For 18 crystals that contain phosphorus, the densities were calculated with PBE using ABINIT 10.8.3. The results are given in the table below. The mean atomic mass column was determined from the composition alone and did not depend on the calculations.

| crystal | density (g/cm³) | mean atomic mass (u) |
|---|---|---|
| Li3PO4 (Pmn2_1) | 2.403 | 14 |
| Al6PN5 (P31m) | 3.047 | 22 |
| Si2P2O (Cmc2_1) | 2.345 | 27 |
| AlP (P6_3/mmc) | 2.421 | 29 |
| AlGaPN (Pmc2_1) | 3.809 | 35 |
| InP2N3 (Cm) | 4.067 | 36 |
| Sr2SbPO6 (Fm-3m) | 5.539 | 42 |
| LuPO4 (I4_1/amd) | 6.337 | 45 |
| Al4SbAsP2 (Cm) | 3.227 | 46 |
| Ba3BPO7 (P6_3mc) | 4.728 | 47 |
| AlSbP2 (R3m) | 3.263 | 53 |
| Ga3InP4 (Cm) | 4.175 | 56 |
| AlGa2SbP2 (P3m1) | 4.085 | 58 |
| NbP (WC type) | 6.407 | 62 |
| NbP (I4_1md) | 6.426 | 62 |
| AlGa3In2As3P3 (P1) | 4.515 | 65 |
| GaIn3As2P2 (Cm) | 4.910 | 78 |
| In4SbP3 (Amm2) | 4.840 | 84 |

The density ranged from 2.345 g/cm³ for Si2P2O to 6.426 g/cm³ for NbP (I4_1md). When the crystals were compared pairwise, the one with the higher mean atomic mass usually also had the higher density. The trend was broken by AlGa2SbP2 and Sr2SbPO6: although the mean atomic mass was higher for AlGa2SbP2 (58 u) than for Sr2SbPO6 (42 u), the density of AlGa2SbP2 was lower, at 4.085 g/cm³ against 5.539 g/cm³. Because density is mean atomic mass over volume per atom, the larger volume per atom of AlGa2SbP2 (23.72 Å³, against 12.71 Å³ for Sr2SbPO6) makes it less dense than Sr2SbPO6 despite its heavier atoms.